# Computed minimum direct gaps for a set of crystals that contain germanium

We calculated the minimum direct gaps of 12 crystals that contain germanium with LDA, using CP2K 2026.2, and the results are collected in the following table. These calculations were performed on structures relaxed earlier with PBE. Only the mean atomic mass is taken directly from the formula rather than from the calculations. Whether each of these crystals can actually be prepared lies outside the scope of such calculations, and several of them are known only as hypothetical structures.

| crystal | structure | mean atomic mass (u) | minimum direct gap (eV) |
|---|---|---|---|
| Si5GeN8 | R-3m | 23.2 | 2.24 |
| Zn4CdGeO6 | Cm | 45.2 | 1.29 |
| Ge3N4 | P6_3/m | 39.1 | 1.80 |
| Si6GeC5 | P31m | 25.1 | 1.56 |
| Si2Ge | Cm | 42.9 | 0.44 |
| Si3Ge3N8 | C2 | 29.6 | 2.89 |
| Si6GeC7 | I-4m2 | 23.2 | 1.46 |
| SiGe | Cm | 50.4 | 1.02 |
| Zr2SiGeO8 | I-4 | 34.3 | 3.98 |
| Si5GeN8 | Pm | 23.2 | 4.10 |
| ZnCdGe2O4 | Pm | 48.4 | 0.84 |
| Si2GeSn3N8 | Pm | 42.6 | 1.23 |

The minimum direct gap is largest for Si5GeN8 (Pm) (4.10 eV) and smallest for Si2Ge (0.44 eV). As a rule, though not without exceptions, crystals whose mean atomic mass is higher have a smaller minimum direct gap. Not all crystals follow this pattern. The mean atomic mass is higher for Zr2SiGeO8 (34.3 u) than for Si6GeC7 (23.2 u), whereas the minimum direct gap of Zr2SiGeO8 (3.98 eV) is larger than that of Si6GeC7 (1.46 eV).